We calculated the density of states near the Fermi level and defect formation energy for 17 point defects in crystals that contain germanium with PBEsol in VASP. The results are given in the table.

| crystal | crystal structure | defect | DOS within 0.4 eV of the Fermi level (states/eV per atom) | defect formation energy (eV) |
|---|---|---|---|---|
| GeSn | wurtzite | Sn-on-Ge antisite, cell of 36 atoms | 0.09 | 0.015 |
| FeCo2Ge | Heusler | Co-on-Ge antisite, cell of 32 atoms | 0.79 | 0.618 |
| NiPdSiGe | P2_1/m | Ge-on-Pd antisite, cell of 32 atoms | 0.37 | 2.455 |
| Si2GeSnC2 | Cm | Sn-on-Ge antisite, cell of 36 atoms | 0.13 | 1.256 |
| Si3Ge2Sn | P3m1 | Si vacancy (next to 3 Si and 1 Sn), cell of 23 atoms | 0.28 | 1.122 |
| Ge3Sn | R3m | Sn-on-Ge antisite (next to 3 Ge and 1 Sn), cell of 28 atoms | 0.08 | 0.002 |
| Ti3NbSi3Ge | Pm | Si-on-Ti antisite (site 3 of 3), cell of 32 atoms | 0.55 | 1.304 |
| PtGe2 | Pnnm | Pt vacancy, cell of 23 atoms | 0.39 | 1.344 |
| Si3Ge4Pb | P-4m2 | Ge vacancy (next to 4 Si), cell of 31 atoms | 0.21 | 0.579 |
| Ge7Sn3 | R3m | Ge-on-Sn antisite (site 1 of 3), cell of 30 atoms | 0.11 | -0.366 |
| Ge5Sn | P2/m | Ge vacancy (site 1 of 5), cell of 23 atoms | 0.24 | 1.784 |
| W2Si3Ge | Cmmm | Ge-on-Si antisite (next to 1 Ge, 4 Si and 5 W), cell of 24 atoms | 0.17 | 0.690 |
| Si3Ge2C | P3m1 | Si-on-C antisite, cell of 24 atoms | 0.13 | -1.982 |
| Si3Ge3C2 | P3m1 | Si-on-C antisite (next to 3 Ge and 1 Si), cell of 32 atoms | 0.14 | -0.125 |
| Ge5Sn3 | P-43m | Sn vacancy, cell of 31 atoms | 0.29 | 2.390 |
| WSiGe | I4mm | Ge-on-Si antisite, cell of 27 atoms | 0.20 | 0.614 |
| Ge7C | C2/m | C vacancy, cell of 31 atoms | 0.17 | -1.081 |

- In this set, the density of states near the Fermi level ranged from 0.08 states/eV per atom for the Sn-on-Ge antisite in Ge3Sn to 0.79 states/eV per atom for the Co-on-Ge antisite in FeCo2Ge.
- When the crystals were compared by density of states near the Fermi level and by defect formation energy, a higher density of states near the Fermi level was mostly matched by a higher defect formation energy.
- This did not hold for the Co-on-Ge antisite in FeCo2Ge and the Ge vacancy in Ge5Sn. Although the density of states near the Fermi level was higher for the Co-on-Ge antisite in FeCo2Ge (0.79 states/eV per atom) than for the Ge vacancy in Ge5Sn (0.24 states/eV per atom), the defect formation energy of the Co-on-Ge antisite in FeCo2Ge (0.618 eV) was lower than that of the Ge vacancy in Ge5Sn (1.784 eV).
- Another departure appeared when the Ge vacancy in Si3Ge4Pb was compared with the Sn-on-Ge antisite in Si2GeSnC2. Although the Ge vacancy in Si3Ge4Pb had a higher density of states near the Fermi level (0.21 states/eV per atom versus 0.13 states/eV per atom), the defect formation energy we obtained for it, 0.579 eV, was lower than that of the Sn-on-Ge antisite in Si2GeSnC2, which was 1.256 eV.

We treated the defects as neutral and referred their energies to the pure elements as the source and sink of atoms.